# Calculated minimum direct gaps for crystals that contain hafnium

Calculated values of minimum direct gaps follow for 11 crystals that contain hafnium. Method: revPBE. Program: GPAW. The input structures had already been relaxed using PBE. The mean atomic mass is not a calculated result. It follows from the formula.

| crystal | minimum direct gap (eV) | mean atomic mass (u) |
|---|---|---|
| Zr3HfSe8 (P-4m2) | 0.39 | 90.3 |
| ZrHfPb2O6 (Cm) | 3.10 | 78.0 |
| ZrHfPb2O6 (P4mm) | 2.47 | 78.0 |
| HfTiPb2O6 (Amm2) | 2.36 | 73.7 |
| Ba4ZrHf2TiO12 (I4mm) | 2.76 | 61.9 |
| KSrHfBiO6 (F-43m) | 1.43 | 61.0 |
| Hf3TiO8 (P4/mmm) | 1.42 | 59.3 |
| SrZrHfSnO6 (R3m) | 3.46 | 57.2 |
| MgHf2ZnO6 (Pmc2_1) | 3.62 | 54.3 |
| HfSi2O6 (C222) | 5.44 | 36.7 |
| Li6Hf2O7 (C2/c) | 4.62 | 34.0 |

HfSi2O6 has the largest minimum direct gap in the table, at 5.44 eV. Zr3HfSe8 has the smallest, at 0.39 eV. Sorting by minimum direct gap roughly reverses the order by mean atomic mass. A larger minimum direct gap mostly means a lower mean atomic mass. Compare ZrHfPb2O6 (Cm) and Hf3TiO8. Minimum direct gap: 3.10 eV and 1.42 eV. Mean atomic mass: 78.0 u and 59.3 u. So ZrHfPb2O6 (Cm) has the larger minimum direct gap but the higher mean atomic mass. These calculations do not show whether all of these crystals can be made. Some exist only on paper.